The following table summarises the mean nearest-neighbour distance and density of states near the Fermi level obtained so far for 12 films with (0001) faces. Every value comes from a calculation with r2SCAN, run in GPAW.

| crystal | crystal structure | film | mean nearest-neighbour distance (Å) | DOS within 0.2 eV of the Fermi level (states/eV per atom) |
|---|---|---|---|---|
| Ga(0001) | R-3m | 6.1 Å | 2.515 | 0.41 |
| Cu2Sn3(0001) | P6_3/mmc | 18.8 Å | 2.638 | 0.34 |
| Zr(0001) | P6/mmm | 5.2 Å | 2.894 | 1.33 |
| Li(0001) | hcp | 15.0 Å | 3.025 | 0.47 |
| WMo2(0001) | CdI2 type | 10.9 Å | 2.596 | 0.63 |
| Li2AgAu2(0001) | – | 12 Å, Li at the surface | 2.664 | 0.35 |
| Al(0001) | P6_3/mmc | 11.8 Å | 2.812 | 0.45 |
| Ag(0001) | hcp | 7.1 Å | 2.890 | 0.29 |
| Ti(0001) | – | 12 Å, Ti at the surface | 2.779 | 1.39 |
| AgAu2(0001) | CdI2 type | 7.0 Å | 2.905 | 0.28 |
| Cu2AgAu2(0001) | – | 12 Å, Cu at the surface | 2.704 | 0.30 |
| NbSi2(0001) | P6_222 | 13.1 Å | 2.572 | 0.61 |

The highest density of states near the Fermi level in the table belongs to Ti(0001) (1.39 states/eV per atom), and the lowest to AgAu2(0001) (0.28 states/eV per atom). No consistent trend links the mean nearest-neighbour distance to the density of states near the Fermi level across these crystals.